Listed here are 13 crystals that contain silicon, each with its volume per atom and density as calculated in the unnamed code at the PBE level.

```
crystal              volume per atom (Å³)  density (g/cm³)
SiSn3 (P3m1)                         32.2              5.0
Si4Ge3Sn (P3m1)                      23.4              4.0
SiGe3 (P-4m2)                        22.9              4.5
Si20Sn3C (P3m1)                      20.9              3.1
Si9Ge (R3m)                          20.7              2.6
SiGe3O8 (P3)                         17.6              2.9
Si2GeC (P-4m2)                       15.3              3.8
Ti2NiPdSi2 (P2_1/m)                  14.1              6.2
Co3RuSi8 (C2/m)                      13.4              5.2
MgHfSi2O7 (C2)                       11.8              4.8
WSiC2 (P6_3mc)                       11.8              8.3
Si3GeO8 (P4/mmm)                      8.3              4.7
SiC3 (P-4m2)                          8.1              3.3
```

Knowing the density of a crystal here does not tell you much about its volume per atom, since the two are not related in any obvious way. To get the density, we divide the mean atomic mass by the volume per atom. If the mass is given in u and the volume in Å³, a factor of 1.6605 converts the result to g/cm³. Taken as a group, the 3 crystals that contain tin have a mean volume per atom of 25.5 Å³, the others one of 14.4 Å³. SiSn3 shows the largest volume per atom in this set, 32.2 Å³, and SiC3 the smallest, 8.1 Å³.